Distance to the site's neighbours, change in volume per atom and density of states near the Fermi level of point defects in crystals that contain tantalum

Using VASP 6.6.1 with r2SCAN, we obtained the distance to the site's neighbours, change in volume per atom and density of states near the Fermi level of 12 point defects in crystals that contain tantalum, listed below.

\begin{tabular}{lrrrrr}
\hline
crystal & crystal structure & defect & mean distance to neighbours (Å) & change in volume (\%) & DOS within 0.4 eV of the Fermi level (states/eV per atom) \\
\hline
Ta2NbN3 & P-6 & 25\% Zr & 2.12 & 1.717 & 0.13 \\
KLaTa2O6 & Fm-3m & 8.33\% F & 2.15 & 1.819 & 0.27 \\
TaW5N6 & P3m1 & 5.56\% O & 2.17 & -0.110 & 0.63 \\
TiTaNb4N6 & P3m1 & 16.7\% C & 2.20 & 1.225 & 0.33 \\
Ta3W3N4 & P4mm & 25\% O & 2.24 & 0.571 & 0.32 \\
Ta2C & CdI2 type & O-doped, cell of 27 atoms & 2.24 & -0.288 & 0.32 \\
TaNbC2 & R-3m & 25\% N & 2.29 & -0.569 & 0.31 \\
Ta3NbSi4C8 & P3m1 & 25\% Sb & 2.46 & 11.186 & 0.25 \\
TaIrSi & Pnma & 25\% Ga & 2.62 & 1.380 & 0.37 \\
TiTaMo2Si8 & C222 & 6.25\% Ga & 2.68 & 0.584 & 0.34 \\
TaNbGa6 & P4/mmm & Cd-doped, cell of 32 atoms & 2.85 & 1.281 & 0.18 \\
TiTaAl4 & Amm2 & 25\% Zr & 2.87 & 1.806 & 0.38 \\
\hline
\end{tabular}

TiTaAl4 with 25% Zr shows the largest distance to the site's neighbours in the table, at 2.87 Å, while Ta2NbN3 with 25% Zr shows the smallest, at 2.12 Å. The distance to the site's neighbours does not follow the density of states near the Fermi level in any obvious way here. The mean distance to the site's neighbours comes to 2.18 Å across the 4 crystals that contain nitrogen, and to 2.52 Å across the others.